**Fermi velocity, Young's modulus, Debye temperature and density of crystals of the Cu3Au type**

This table gathers calculated values of Fermi velocity, Young's modulus, Debye temperature and density for 9 crystals of the Cu3Au type. The calculations used r2SCAN+rVV10 and were run in VASP.

```
crystal,mean Fermi velocity (×10⁵ m/s),Young's modulus (GPa),elastic Debye temperature (K),density (g/cm³)
ScGa3,7.120,116.62,349.1,6.31
ZrCd3,4.174,93.18,245.8,8.53
Ru3Mo,5.211,446.40,529.3,11.85
ZrHg3,4.011,79.33,177.3,13.53
HfRh3,4.718,336.13,419.8,13.58
TaRu3,5.102,365.24,433.9,13.87
InPt3,4.121,202.28,269.9,18.06
CdPt3,4.516,167.18,244.3,18.11
HfIr3,5.180,440.37,388.6,20.58
```

The Young's modulus and the Debye temperature broadly rise together: where the Young's modulus is higher, the Debye temperature is mostly higher. InPt3 and ScGa3 go against this trend: InPt3 has the higher Young's modulus of the two (202.28 GPa against 116.62 GPa), yet its Debye temperature is lower (269.9 K against 349.1 K). Among these crystals, Ru3Mo has the highest Debye temperature (529.3 K) and ZrHg3 the lowest (177.3 K).